Computed density and volume per atom of selected crystals that contain arsenic

The table below gives the density and volume per atom of 20 crystals that contain arsenic, which I calculated with PBEsol in the unnamed plane-wave code. I did not calculate the mean atomic mass. It follows from the chemical formula.

```
crystal             mean atomic mass (u)  density (g/cm³)  volume per atom (Å³)
In2B3As2P3 (R3m)                   50.48             5.01                  16.7
Al6SbAs4P (Cm)                     51.19             3.64                  23.4
Al2In2AsP3 (Cm)                    56.43             4.02                  23.3
Co6AsP (C2)                        57.44             8.78                  10.9
Fe3As (Pm-3n)                      60.61             8.64                  11.7
AlGa4As4N (R3m)                    61.96             5.12                  20.1
In3B5As8 (Pm)                      62.37             5.91                  17.5
Sc4InBAs6 (P3m1)                   62.92             4.43                  23.6
Al2GaSbAs2 (P3m1)                  65.88             4.40                  24.8
BeSnAs2 (R3m)                      69.39             5.23                  22.0
GaIn3AsP3 (Cm)                     72.75             4.90                  24.7
Al2InB3Sb5As (P1)                  73.74             5.32                  23.0
GaNiPdAs (Pmn2_1)                  77.44             8.80                  14.6
In3AsP2 (Imm2)                     80.22             5.07                  26.3
AlIn6As7 (Cm)                      88.60             5.38                  27.3
Y5ScAs3Te3 (Cm)                    91.42             6.00                  25.3
Ga6Sb5As (Cm)                      91.84             5.55                  27.5
In4SbAs2P (Cmmm)                   95.23             6.82                  23.2
In3SbAsP (Pmm2)                    95.35             5.42                  29.2
Ga2In2Bi3As (Pmm2)                133.87             6.90                  32.2
```

The volume per atom ranges from 10.9 Å³ for Co6AsP to 32.2 Å³ for Ga2In2Bi3As. I see a general tendency for volume per atom and mean atomic mass to increase together. Al6SbAs4P goes against this. Its volume per atom is larger than that of GaNiPdAs (23.4 Å³ against 14.6 Å³), yet its mean atomic mass is lower (51.19 u against 77.44 u). Although the volume per atom of Al6SbAs4P (23.4 Å³) is close to that of In4SbAs2P (23.2 Å³), their values of mean atomic mass, 51.19 u and 95.23 u, are well separated.